## Point defects in crystals that contain indium: calculated outward shift of the neighbours and defect formation energy

We calculated the outward shift of the neighbours and defect formation energy of 13 point defects in crystals that contain indium with MACE-MPA-0+D3(BJ), using MACE, and collect the results in the table below.

| crystal | crystal structure | defect | mean outward shift of neighbours (Å) | defect formation energy (eV) |
|---|---|---|---|---|
| Ga2In2TeSe3 | P3m1 | Te-on-Se antisite (site 3 of 3), cell of 32 atoms | 0.074 | 0.4 |
| GaIn4As2P3 | R3m | Ga-on-P antisite (site 2 of 3), cell of 30 atoms | 0.059 | 1.3 |
| InSbTe2Se | R3m | Te-on-Se antisite (3-fold site), cell of 30 atoms | 0.059 | 0.2 |
| Al2GaInO6 | R3 | Ga-on-Al antisite (site 2 of 2), cell of 40 atoms | 0.057 | 3.0 |
| AlInCu2O4 | P-3m1 | O vacancy (next to 3 Al and 1 Cu), cell of 31 atoms | -0.041 | 5.6 |
| GaInP2 | P3m1 | P-on-Ga antisite (site 1 of 3), cell of 36 atoms | -0.097 | 2.1 |
| InCuSe2 | I-42d | Cu vacancy, cell of 31 atoms | -0.135 | 0.0 |
| ZnIn4CdO8 | F-43m | O vacancy (next to 1 Cd and 3 In), cell of 27 atoms | -0.150 | 4.4 |
| In2CuAgSe4 | I-4 | Cu-on-Ag antisite, cell of 32 atoms | -0.179 | 0.0 |
| In6SbAsP4 | C222 | In vacancy (next to 4 P), cell of 23 atoms | -0.237 | 3.0 |
| InP | wurtzite | P-on-In antisite, cell of 36 atoms | -0.274 | 1.1 |
| InSe | P6_3/mmc | Se vacancy, +1.5% biaxial strain in the (0001) plane, cell of 31 atoms | -0.319 | 1.5 |
| AlInCdTe4 | I-4 | Cd vacancy, cell of 34 atoms | -0.338 | 1.7 |

Of all entries, the outward shift of the neighbours is largest for the Te-on-Se antisite in Ga2In2TeSe3, at 0.074 Å, and smallest for the Cd vacancy in AlInCdTe4, at -0.338 Å. The defect formation energy and the outward shift of the neighbours vary largely independently of one another in the present data.

Only neutral defects are considered here, and the energies assume that atoms are exchanged with the pure elements.